**Computed density of states near the Fermi level and Fermi velocity for crystals that contain silver**

Calculation setup: r2SCAN, code VASP. The table gives density of states near the Fermi level and Fermi velocity for 10 crystals that contain silver. Geometries come from an earlier relaxation with LDA.

| crystal | structure | DOS within 0.2 eV of the Fermi level (states/eV per atom) | mean Fermi velocity (×10⁵ m/s) |
|---|---|---|---|
| Ti2Ag | I4/mmm | 0.613 | 3.80 |
| CoAg | WC type | 0.488 | 5.63 |
| AgAuPd2 | Cmmm | 0.484 | 6.70 |
| Al2CuAg | P4mm | 0.343 | 8.80 |
| Ag3Bi | P-6m2 | 0.346 | 9.37 |
| Al2AgAu | Cmmm | 0.248 | 9.38 |
| In2AgAu | Cmmm | 0.263 | 11.08 |
| Ag3Bi | Cu3Au type | 0.277 | 11.40 |
| AgAuSb2 | Cmmm | 0.366 | 12.96 |
| MgAg2 | Immm | 0.275 | 13.03 |

There is an inverse tendency between Fermi velocity and density of states near the Fermi level. Where the Fermi velocity is higher, the density of states near the Fermi level is mostly lower. AgAuSb2 goes against this: its Fermi velocity is higher than that of Al2AgAu (12.96 ×10⁵ m/s against 9.38 ×10⁵ m/s), yet its density of states near the Fermi level is higher (0.366 states/eV per atom against 0.248 states/eV per atom). Density of states near the Fermi level ranges from 0.248 states/eV per atom for Al2AgAu to 0.613 states/eV per atom for Ti2Ag.